**Crystals of space group Cmmm: calculated density and mean nearest-neighbour distance**

The following table summarises density and mean nearest-neighbour distance for 10 crystals of space group Cmmm. The values were computed in GPAW at the LDA level. Mean atomic masses are given for reference and were obtained from the formulae, not from the calculations.

```
crystal,mean atomic mass (u),density (g/cm³),mean nearest-neighbour distance (Å)
TaMo3,117.2,12.6,2.6835
Ta3WC4,96.8,15.3,2.1867
TaMo,138.4,14.4,2.7155
Al7Ir,47.6,5.4,2.7133
Te,127.6,7.0,3.1023
CrW,117.9,14.7,2.5544
MgBeC4,13.6,2.1,1.4795
Ta2O5,63.1,7.8,1.9164
Hf3TiO8,59.3,8.5,1.9987
Mg6ZnCdO8,28.2,4.9,2.0658
```

Values of the mean nearest-neighbour distance range from 1.4795 Å for MgBeC4 to 3.1023 Å for Te. Crystals with a higher mean atomic mass tend to have a larger mean nearest-neighbour distance as well, though not without exceptions. An exception is seen for Ta3WC4 and Al7Ir: Ta3WC4 has the higher mean atomic mass of the two (96.8 u against 47.6 u), yet its mean nearest-neighbour distance is smaller (2.1867 Å against 2.7133 Å).